Band gap and effective electron mass across a set of sheets that contain aluminium

Using VASP at the PBE level, we computed the band gap and effective electron mass of 6 sheets that contain aluminium. The table collects these results.

| crystal | band gap (eV) | electron mass (mₑ) |
|---|---|---|
| Al2NCl | 2.5 | 0.698 |
| Al5Ga2InSe8 | 2.0 | 0.536 |
| Al2GaInSe4 | 2.0 | 0.472 |
| Al3GaSe4 | 2.0 | 0.488 |
| AlInCdS4 | 1.0 | 0.215 |
| AlInCdSe4 | 0.4 | 0.148 |

The band gap ranges from 0.4 eV for AlInCdSe4 to 2.5 eV for Al2NCl. In most cases, the crystal with the larger band gap also has the larger effective electron mass. Split the table into the 3 crystals that contain gallium and the rest. The mean band gap is 2.0 eV in the first group and 1.3 eV in the second.